A comparison of density and Young's modulus for crystals of three elements

For this report, the density and Young's modulus of 6 crystals of three elements were calculated with SevenNet-l3i5+D3(BJ) using SevenNet, and the results are collected in the following table.

```
crystal,density (g/cm³),Young's modulus (GPa)
K3NaSe2 (P-4m2),2.4,17.5
LiBiCl4 (C2/m),3.9,19.9
LaYI6 (R3),4.8,13.9
GaIn5As6 (Cm),5.5,58.8
YInO3 (R32),6.0,148.3
GeSnO4 (Cmmm),6.4,263.4
```

At 6.4 g/cm³, the density of GeSnO4 is the highest in the table, whereas K3NaSe2 has the lowest density, with 2.4 g/cm³. The density and the Young's modulus appear to be linked, since a higher density generally comes with a higher Young's modulus in this set. LaYI6 does not follow this trend, however: its density is higher than that of K3NaSe2 (4.8 g/cm³ against 2.4 g/cm³), yet its Young's modulus, 13.9 GPa, is lower than the 17.5 GPa of K3NaSe2.